For 13 crystals that contain antimony we have calculated the effective hole mass and estimated Vickers hardness with PBEsol, using VASP, and the results are collected in the following table.

| crystal | structure | hole mass (mₑ) | estimated Vickers hardness (GPa) |
|---|---|---|---|
| Al2SbAs | Pmn2_1 | 0.3 | 5.04 |
| Al3GaSbAs3 | Pmm2 | 0.2 | 5.52 |
| B4Sb2AsP | I-42m | 0.2 | 16.10 |
| B6SbP5 | P31m | 0.4 | 21.98 |
| B3SbAsP | P3m1 | 0.3 | 17.25 |
| Al2InSb3 | I-4m2 | 0.1 | 3.90 |
| Al3SbAs2 | I-4m2 | 0.2 | 5.28 |
| Al4Ga2Sb3As2P | Pm | 0.2 | 5.23 |
| GaAlSb2 | Pmc2_1 | 0.1 | 4.46 |
| Al3In3SbAs4P | Cm | 0.2 | 4.70 |
| B4Sb3P | P-43m | 0.4 | 14.54 |
| Al3InSb4 | P-43m | 0.1 | 3.98 |
| AlGa2Sb3 | I-4m2 | 0.1 | 4.59 |

- The estimated Vickers hardness spans a range from 3.90 GPa for Al2InSb3 up to 21.98 GPa for B6SbP5.
- A larger effective hole mass mostly goes together with a higher estimated Vickers hardness in this table, although some crystals depart from this.
- Al2SbAs is an exception: its effective hole mass is larger than that of B4Sb2AsP (0.3 mₑ against 0.2 mₑ), yet its estimated Vickers hardness is lower, 5.04 GPa against 16.10 GPa.
- Among the 4 crystals that contain boron, the mean estimated Vickers hardness is 17.47 GPa. The remaining crystals have a mean of 4.74 GPa.